**Calculated maximum zone-centre phonon frequency without LO shift, elastic constant C33 and elastic constant C13 of crystals that contain strontium**

Here we collect the maximum zone-centre phonon frequency without LO shift, elastic constant C33 and elastic constant C13 of 13 crystals that contain strontium. The values come from calculations with SevenNet-0, run in SevenNet 0.13.0.

| crystal | structure | max. phonon at Γ, no LO shift (cm⁻¹) | C33 (GPa) | C13 (GPa) |
|---|---|---|---|---|
| Sr3YSi8 | R32 | 372.0 | 95.2 | 53.8 |
| SrEuSe2 | P4/mmm | 132.4 | 92.9 | 18.0 |
| SrCaGe2O6 | P4/mmm | 694.8 | 290.0 | 104.9 |
| Sr2ZrTaO6 | P4/mmm | 644.0 | 309.0 | 84.1 |
| SrPt6B2 | P6/mmm | 541.2 | 302.1 | 105.5 |
| BaSrIrO4 | I4mm | 509.1 | 192.5 | 78.9 |
| SrCaBi | I4/mmm | 149.1 | 53.3 | 16.7 |
| SrCaCo8Sn4 | I422 | 225.9 | 133.2 | 61.8 |
| Sr2TiCrO6 | P4/mmm | 522.8 | 218.9 | 113.2 |
| SrCaCo2O4 | I4/mmm | 399.3 | 130.1 | 42.7 |
| Sr3ZrRuO7 | I4mm | 635.2 | 227.1 | 83.3 |
| K2Sr2Si2O7 | P-3 | 974.8 | 56.7 | -2.9 |
| SrCaCr2Bi4 | P4mm | 138.9 | 34.3 | 21.9 |

Crystals with a higher elastic constant C33 mostly have a higher elastic constant C13 as well. Sr2ZrTaO6 and Sr2TiCrO6 break the pattern. The elastic constant C33 is 309.0 GPa for Sr2ZrTaO6 and 218.9 GPa for Sr2TiCrO6. The elastic constant C13 is 84.1 GPa for Sr2ZrTaO6 and 113.2 GPa for Sr2TiCrO6, so that of Sr2ZrTaO6 is lower. The elastic constant C33 is highest for Sr2ZrTaO6, at 309.0 GPa. It is lowest for SrCaCr2Bi4, at 34.3 GPa.